I calculated the density and Debye temperature of 8 crystals that contain silicon with MACE-MPA-0+D3(BJ), using MACE, and collect the results in the table below. I obtained the mean atomic mass from the chemical formula alone, not from the calculations.

| crystal | structure | mean atomic mass (u) | density (g/cm³) | elastic Debye temperature (K) |
|---|---|---|---|---|
| ZrSi3O8 | P2/m | 25.3 | 4.6 | 938 |
| ZnCdSiO4 | Pmma | 38.6 | 5.7 | 469 |
| MgZnSiO4 | I2_12_12_1 | 26.0 | 3.8 | 472 |
| Sr3Si6N2O12 | P-3 | 28.3 | 3.7 | 468 |
| Mg6SiGeSn | Imm2 | 40.6 | 3.1 | 374 |
| Mg2Zn2SiSnO8 | Imm2 | 32.4 | 5.0 | 538 |
| SnSiO4 | C2 | 35.1 | 3.3 | 274 |
| HfIn4Si2GeO14 | Cm | 45.0 | 5.7 | 400 |

Of the crystals in the table, ZrSi3O8 has the highest Debye temperature, 938 K, and SnSiO4 has the lowest, 274 K. As a rule, though not without exception, a crystal with a higher Debye temperature has a lower mean atomic mass here. The trend breaks down for HfIn4Si2GeO14 relative to SnSiO4. Its Debye temperature is higher, at 400 K against 274 K, but its mean atomic mass is higher, at 45.0 u against 35.1 u. Although the Debye temperature is almost equal for ZnCdSiO4 (469 K) and MgZnSiO4 (472 K), the mean atomic mass is 38.6 u for the former and 26.0 u for the latter.